Mean nearest-neighbour distance and density of states near the Fermi level across a set of films with (110) faces

We have now calculated the mean nearest-neighbour distance and density of states near the Fermi level for 10 films with (110) faces, using PBE in VASP, and the results are collected in the table.

| crystal | crystal structure | film | mean nearest-neighbour distance (Å) | DOS within 0.2 eV of the Fermi level (states/eV per atom) |
|---|---|---|---|---|
| YMg(110) | CsCl type | 16.1 Å | 3.258 | 1.3 |
| Ta(110) | bcc | 16.4 Å | 2.827 | 1.3 |
| LaZn(110) | CsCl type | 10.6 Å | 3.164 | 1.0 |
| IrMo(110) | Pmma | 8.2 Å | 2.613 | 1.0 |
| LuAu(110) | CsCl type | 10.0 Å | 2.966 | 0.7 |
| ZrTiN2(110) | P4/mmm | 4.4 Å | 2.122 | 0.6 |
| Al2AgPd(110) | Heusler | 6.6 Å | 2.685 | 0.4 |
| MnNiSb(110) | half-Heusler | 10.4 Å | 2.507 | 0.4 |
| HfC(110) | rock salt | 6.6 Å | 2.170 | 0.3 |
| ZrHfC2(110) | P4/mmm | 9.4 Å | 2.287 | 0.2 |

Where the mean nearest-neighbour distance is larger, the density of states near the Fermi level is usually higher too. Compare LaZn(110) with Ta(110). The mean nearest-neighbour distance is larger for LaZn(110) (3.164 Å against 2.827 Å), but the density of states near the Fermi level of LaZn(110) is lower (1.0 states/eV per atom against 1.3 states/eV per atom). The same happens with ZrHfC2(110) and ZrTiN2(110). At 2.287 Å, ZrHfC2(110) has the larger mean nearest-neighbour distance (2.122 Å for ZrTiN2(110)), and still its density of states near the Fermi level of 0.2 states/eV per atom is lower than the 0.6 states/eV per atom found for ZrTiN2(110). At the top end of the mean nearest-neighbour distance column is YMg(110) (3.258 Å), and at the bottom end is ZrTiN2(110) (2.122 Å).